Computed values of in-plane Young's modulus and ionisation energy in sheets that contain hafnium

The unnamed code was used with PBEsol to calculate in-plane Young's modulus and ionisation energy. The calculations cover 9 sheets that contain hafnium. The table below gives the results.

| crystal | in-plane Young's modulus (N/m) | ionisation energy (eV) |
|---|---|---|
| HfTiS4 | 80 | 6.0 |
| ZrHf2S6 | 78 | 6.3 |
| Hf3SeS5 | 78 | 6.0 |
| Hf2SeS3 | 77 | 5.9 |
| ZrHf2SeS5 | 76 | 6.2 |
| ZrHf2Se3S3 | 72 | 5.9 |
| ZrHf2Se4S2 | 71 | 5.7 |
| ZrHf2Se6 | 68 | 5.5 |
| ZrHfSnSe6 | 52 | 5.7 |

Sorting by ionisation energy gives a rough picture of the in-plane Young's modulus. Crystals with a higher ionisation energy mostly also have a higher in-plane Young's modulus. The tendency does not hold for every pair. For ZrHf2S6, the ionisation energy is higher than for HfTiS4 (6.3 eV and 6.0 eV), but the in-plane Young's modulus is lower (78 N/m and 80 N/m). The highest ionisation energy in the table is that of ZrHf2S6, 6.3 eV. The lowest is that of ZrHf2Se6, 5.5 eV.